**Table of change in volume per atom and maximum gap near the Fermi level, point defects in crystals that contain oxygen**

Scope: 9 point defects in crystals that contain oxygen. Quantities: change in volume per atom and maximum gap near the Fermi level. All were calculated with r2SCAN+rVV10 in the unnamed plane-wave code.

| crystal | crystal structure | defect | change in volume (%) | max. gap near the Fermi level (eV) |
|---|---|---|---|---|
| MoO3 | Pnma | 25% Fe | -2.86 | 0.27 |
| BaTiO3 | Amm2 | 12.5% Lu | -2.19 | 2.54 |
| GeO2 | Pbcn | Ni-doped, cell of 24 atoms | -0.70 | 1.56 |
| MnAl2O4 | spinel | Pb-doped, cell of 28 atoms | 5.69 | 2.01 |
| V2O5 | Pmmn | P-doped, cell of 28 atoms | 5.91 | 1.26 |
| Li2O | Pnma | Rb-doped, cell of 48 atoms | 8.69 | 5.53 |
| SrBi2O4 | C2/m | 6.25% S | 8.76 | 2.94 |
| LaAlO3 | R-3c | 25% P | 9.44 | 2.71 |
| LuYGa2O6 | Imm2 | 16.7% Cl | 22.63 | 2.68 |

LuYGa2O6 with 16.7% Cl has the largest change in volume per atom in the table, at 22.63 %. MoO3 with 25% Fe has the smallest, at -2.86 %. Sorting by change in volume per atom roughly sorts by maximum gap near the Fermi level too. A larger change in volume per atom mostly means a larger maximum gap near the Fermi level. P-doped V2O5 and BaTiO3 with 12.5% Lu do not fit. With 5.91 % against -2.19 %, P-doped V2O5 has the larger change in volume per atom. Its maximum gap near the Fermi level, 1.26 eV, is nonetheless smaller than that of BaTiO3 with 12.5% Lu, 2.54 eV. LuYGa2O6 with 16.7% Cl and Rb-doped Li2O are another exception. LuYGa2O6 with 16.7% Cl has the larger change in volume per atom (22.63 % against 8.69 %), but its maximum gap near the Fermi level is smaller (2.68 eV against 5.53 eV).